# Calculated effective electron mass and c-axis phonon-limited hole mobility at 300 K for crystals that contain magnesium

We start from a table of 11 crystals that contain magnesium. The columns give the effective electron mass and c-axis phonon-limited hole mobility at 300 K, which were obtained from r2SCAN calculations run in VASP. For the mobility, the bands were fitted to HSE06 in VASP, and the electron–phonon couplings come from a GGA in Quantum ESPRESSO.

| crystal | structure | electron mass (mₑ) | c-axis phonon-limited hole mobility at 300 K (cm²/(V s)) |
|---|---|---|---|
| SrMg2Sb2 | P-3m1 | 0.313 | 127.31 |
| BaMg2Sb2 | P-3m1 | 0.342 | 107.03 |
| MgZnSe2 | R3m | 0.158 | 19.16 |
| MgZn2SeS2 | P3m1 | 0.192 | 0.88 |
| MgCdTe2 | P-4m2 | 0.154 | 46.71 |
| SrMgTe2 | R-3m | 0.378 | 90.38 |
| MgGeN2 | I-42d | 0.247 | 81.67 |
| MgZn2SeS2 | I-4m2 | 0.197 | 20.40 |
| MgSnPbS3 | P3m1 | 0.309 | 273.04 |
| MgZnS2 | R3m | 0.222 | 8.68 |
| MgTe | wurtzite | 0.196 | 30.87 |

The highest c-axis phonon-limited hole mobility at 300 K in the table belongs to MgSnPbS3 (273.04 cm²/(V s)). The lowest belongs to MgZn2SeS2 (P3m1) (0.88 cm²/(V s)). In most rows, the c-axis phonon-limited hole mobility at 300 K is higher when the effective electron mass is larger. This is a tendency rather than a strict rule. An exception appears with MgZnS2 and MgCdTe2. Although MgZnS2 has the larger effective electron mass (0.222 mₑ against 0.154 mₑ), its c-axis phonon-limited hole mobility at 300 K of 8.68 cm²/(V s) is lower than the 46.71 cm²/(V s) of MgCdTe2. Look at SrMg2Sb2 next to MgSnPbS3: an effective electron mass of 0.313 mₑ against 0.309 mₑ is hardly a difference, but a c-axis phonon-limited hole mobility at 300 K of 127.31 cm²/(V s) against 273.04 cm²/(V s) clearly is. Among the crystals, 4 contain zinc. Their c-axis phonon-limited hole mobility at 300 K averages 12.28 cm²/(V s), and that of the other crystals averages 108.14 cm²/(V s).